GPAW calculations with SCAN give the mean nearest-neighbour distance and density of states near the Fermi level listed here for 7 crystals of the CsCl type. The atomic mass column is taken from the chemical formula alone.

| crystal | mean nearest-neighbour distance (Å) | DOS within 0.2 eV of the Fermi level (states/eV per atom) | mean atomic mass (u) |
|---|---|---|---|
| YAu | 3.0837 | 0.50 | 142.9 |
| WMo | 2.7241 | 0.43 | 139.9 |
| MgAl | 2.9307 | 0.36 | 25.6 |
| MgAg | 2.8419 | 0.26 | 66.1 |
| PtBi | 3.0036 | 0.43 | 202.0 |
| AlRh | 2.5711 | 0.23 | 64.9 |
| LaMg | 3.4377 | 1.02 | 81.6 |

Of all crystals here, LaMg has the highest density of states near the Fermi level and AlRh the lowest. Crystals with a higher density of states near the Fermi level mostly have a larger mean nearest-neighbour distance as well. The trend fails for WMo against MgAl. Density of states near the Fermi level: 0.43 states/eV per atom and 0.36 states/eV per atom. Mean nearest-neighbour distance: 2.7241 Å and 2.9307 Å. So WMo has the higher density of states near the Fermi level, yet its mean nearest-neighbour distance is smaller.